Here are 15 point defects in crystals that contain carbon. The columns show change in volume per atom and distance to the site's neighbours. These are calculated values. The method is PET-OMat-S, and the program is UPET.

| crystal | crystal structure | defect | change in volume (%) | mean distance to neighbours (Å) |
|---|---|---|---|---|
| LiC | Immm | N-doped, cell of 32 atoms | 0.7 | 1.190 |
| CsAgC2 | P4_2/mmc | As-doped, cell of 32 atoms | -0.9 | 1.726 |
| SiSn3C4 | P-43m | P-doped, cell of 32 atoms | -3.4 | 1.872 |
| K2PtC2 | P-3m1 | Co-doped, cell of 30 atoms | -0.4 | 1.904 |
| FeSe3C | R-3c | B-doped, cell of 30 atoms | 0.0 | 1.934 |
| Si7SnC8 | Cm | 12.5% N | -1.1 | 1.972 |
| V3WC4 | Pm-3m | 12.5% B | 0.8 | 2.164 |
| Ti2CN | Cmmm | 6.25% Sn | 2.1 | 2.198 |
| ZrTa5C6 | P-3m1 | 16.7% B | 1.4 | 2.280 |
| Hf4C3N | R-3m | 6.25% Zr | 0.3 | 2.342 |
| NbC | rock salt | 25% Si | 12.6 | 2.343 |
| ZrTi2CN2 | I4mm | P-doped, cell of 30 atoms | 4.2 | 2.386 |
| TaNbC | P2/m | 12.5% Cl, +1% biaxial strain in the (001) plane | 1.8 | 2.402 |
| MgAl2C2 | P-3m1 | 16.7% P | 10.3 | 2.404 |
| Si3GeSnC3 | P3m1 | Pb-doped, cell of 32 atoms | 1.2 | 2.785 |

The top value of the change in volume per atom belongs to NbC with 25% Si: 12.6 %. The bottom value belongs to P-doped SiSn3C4: -3.4 %. A larger distance to the site's neighbours mostly goes with a larger change in volume per atom. The link is not strict. An exception is Si7SnC8 with 12.5% N compared with N-doped LiC. Its distance to the site's neighbours is larger: 1.972 Å versus 1.190 Å. Its change in volume per atom is smaller: -1.1 % versus 0.7 %. Split the table into two groups. The 3 crystals that contain silicon have a mean change in volume per atom of -1.1 %. The rest average 2.7 %. A similar distance to the site's neighbours does not mean a similar change in volume per atom. Hf4C3N with 6.25% Zr has 2.342 Å and NbC with 25% Si has 2.343 Å. Yet their change in volume per atom values are 0.3 % and 12.6 %.